### Static permittivity, effective electron mass, density and band gap of crystals that contain carbon

The workflow computed static permittivity, effective electron mass, density and band gap for 8 crystals that contain carbon. It used PBEsol as the method and VASP as the program. The results are collected in the following table.

```
crystal    structure  static relative permittivity  electron mass (mₑ)  density (g/cm³)  band gap (eV)
LaCN2Cl       P2_1/m                          13.9               2.017             4.59            3.3
K2CaC2O6        R-3m                           7.2               0.919             2.63            4.4
YScC3N6           Cm                          13.5               0.881             3.30            2.0
Cd2HgC3N6       C2/m                          14.5               0.791             5.64            1.3
KCNO             R3m                           4.1               0.669             1.71            4.4
SiC3           P-4m2                           8.9               0.471             3.35            1.1
Mg2C3           Pnnm                          10.7               0.455             2.25            1.6
SiC5            P3m1                           7.9               0.416             3.39            1.0
```

Crystals with a higher density mostly have a higher static permittivity as well. Compare SiC5 with YScC3N6. The density is 3.39 g/cm³ for SiC5 and 3.30 g/cm³ for YScC3N6, so it is higher for SiC5. The static permittivity is 7.9 for SiC5 and 13.5 for YScC3N6, which is lower for SiC5. The highest static permittivity in the table is that of Cd2HgC3N6, 14.5. The lowest is that of KCNO, 4.1.